Computed Poisson's ratio, Debye temperature and lattice parameter a of crystals of space group Fm-3m that contain strontium

The table lists the Poisson's ratio, Debye temperature and lattice parameter a of 10 crystals of space group Fm-3m that contain strontium, calculated with PBEsol in the unnamed plane-wave code.

\begin{tabular}{lrrr}
\hline
crystal & Poisson's ratio & elastic Debye temperature (K) & a (Å) \\
\hline
BaSrMn2O6 & 0.24 & 628.03 & 7.6688 \\
SrMgTi2O6 & 0.26 & 722.90 & 7.6961 \\
BaSrGe2O6 & 0.21 & 621.31 & 7.7180 \\
BaSrTi2O6 & 0.24 & 651.83 & 7.8646 \\
Sr2ScRuO6 & 0.27 & 573.17 & 7.9390 \\
Sr2ZrPdO6 & 0.27 & 550.97 & 8.0032 \\
SrCaZr2O6 & 0.27 & 596.96 & 8.2283 \\
BaSrHf2O6 & 0.25 & 494.89 & 8.2649 \\
BaSrZr2O6 & 0.25 & 553.56 & 8.3122 \\
Ba3Sr & 0.24 & 111.19 & 9.6638 \\
\hline
\end{tabular}

In most pairs of crystals, the one whose Debye temperature is higher has the smaller lattice parameter a. Take SrMgTi2O6 and BaSrMn2O6. The Debye temperature of SrMgTi2O6 is higher, 722.90 K against 628.03 K, but its lattice parameter a, 7.6961 Å, is larger than that of BaSrMn2O6, 7.6688 Å. Replacing one element by the heavier members of its group lowers the Debye temperature at every step: BaSrTi2O6 651.83 K, BaSrZr2O6 553.56 K, BaSrHf2O6 494.89 K.